The numbers below are calculated, not measured. They give minimum direct gap and formation energy for 13 crystals that contain bismuth, from PBE runs in VASP. I didn't calculate the mean atomic mass. It's taken from the formula of each crystal.

| crystal | structure | minimum direct gap (eV) | formation energy (eV/atom) | mean atomic mass (u) |
|---|---|---|---|---|
| LaAl2BiO6 | R3 | 3.28 | -2.6957 | 49.78 |
| LaAl2BiO6 | R32 | 2.78 | -2.6905 | 49.78 |
| LaSc2BiO6 | R32 | 1.87 | -2.9046 | 53.38 |
| LaSc2BiO6 | P3m1 | 2.02 | -2.7662 | 53.38 |
| KYTaBiO6 | P4mm | 2.24 | -2.3748 | 61.39 |
| NaBiSeS | I4_1md | 0.88 | -0.7023 | 85.75 |
| LiBiSe2 | R-3m | 1.01 | -0.7270 | 93.47 |
| CuBiBr4 | R-3m | 0.74 | -0.4254 | 98.69 |
| SrCuBiSe3 | Cmcm | 1.19 | -0.8497 | 99.51 |
| BiSbSe3 | Pnma | 0.95 | -0.3124 | 113.53 |
| Bi2TeS2 | I4_1md | 1.42 | -0.1016 | 121.94 |
| Cs3Bi | Fm-3m | 0.53 | -0.3272 | 151.93 |
| TlBiTe2 | R-3m | 0.46 | -0.3120 | 167.14 |

Crystals with a higher mean atomic mass mostly have a higher formation energy as well. It's a tendency, not a rule. Compare LaSc2BiO6 (R32) with LaAl2BiO6 (R3). LaSc2BiO6 (R32) has a higher mean atomic mass (53.38 u against 49.78 u). Its formation energy, though, is lower: -2.9046 eV/atom against -2.6957 eV/atom. The mean formation energy is -2.6864 eV/atom for the 5 crystals that contain oxygen. For all others it is -0.4697 eV/atom.